Below are the maximum gap near the Fermi level and substitution energy of 6 antimony-doped crystals. All values come from calculations with PBEsol in Quantum ESPRESSO 7.5.

```
crystal    crystal structure                                                               defect  max. gap near the Fermi level (eV)  substitution energy (eV)
Si3Ge7                  Imm2                                           Sb-doped, cell of 30 atoms                               0.269                      0.98
SiGe                    Imm2  Sb-doped, +1.2% biaxial strain in the (110) plane, cell of 32 atoms                               0.343                      0.96
Ga5As4P                  R3m                                           Sb-doped, cell of 30 atoms                               0.433                      0.63
SiGe4SnN8               C2/m                                           Sb-doped, cell of 28 atoms                               0.439                      2.40
RbKSe3                    P1                                           Sb-doped, cell of 30 atoms                               0.772                      1.30
MgO                rock salt                                           Sb-doped, cell of 32 atoms                               3.000                      8.50
```

The maximum gap near the Fermi level mostly follows the substitution energy: crystals with a higher substitution energy generally show a larger maximum gap near the Fermi level. Compare Sb-doped Si3Ge7 with Sb-doped Ga5As4P: the substitution energy is higher for Sb-doped Si3Ge7 (0.98 eV) than for Sb-doped Ga5As4P (0.63 eV), while the maximum gap near the Fermi level of Sb-doped Si3Ge7 (0.269 eV) is smaller than that of Sb-doped Ga5As4P (0.433 eV). This is an exception to the tendency. The highest substitution energy belongs to Sb-doped MgO, at 8.50 eV. The lowest substitution energy belongs to Sb-doped Ga5As4P, at 0.63 eV.